Results for crystals with the fcc structure: Drude plasma energy, density and product of resistivity and mean free path

I ran PW91 calculations in VASP for 7 crystals with the fcc structure, and the table gives their Drude plasma energy, density and product of resistivity and mean free path.

```
crystal,Drude plasma energy (eV),density (g/cm³),resistivity × mean free path (×10⁻¹⁶ Ω m²)
Li,6.646,0.57,9.402
Ca,4.190,1.59,12.016
Cu,8.953,8.78,6.780
Pd,7.017,11.51,4.357
Rh,9.870,12.11,3.272
Au,8.726,18.10,8.704
Pt,8.419,20.55,3.629
```

Where the product of resistivity and mean free path is larger, the density is mostly lower. An exception to this is Au. Its product of resistivity and mean free path (8.704 ×10⁻¹⁶ Ω m²) is larger than that of Pd (4.357 ×10⁻¹⁶ Ω m²), yet its density (18.10 g/cm³) is higher than the 11.51 g/cm³ of Pd. In this set, Pt has the highest density and Li the lowest density, with values of 20.55 g/cm³ and 0.57 g/cm³.

As a rule, PW91 overestimates volumes slightly, and the densities come out slightly too low.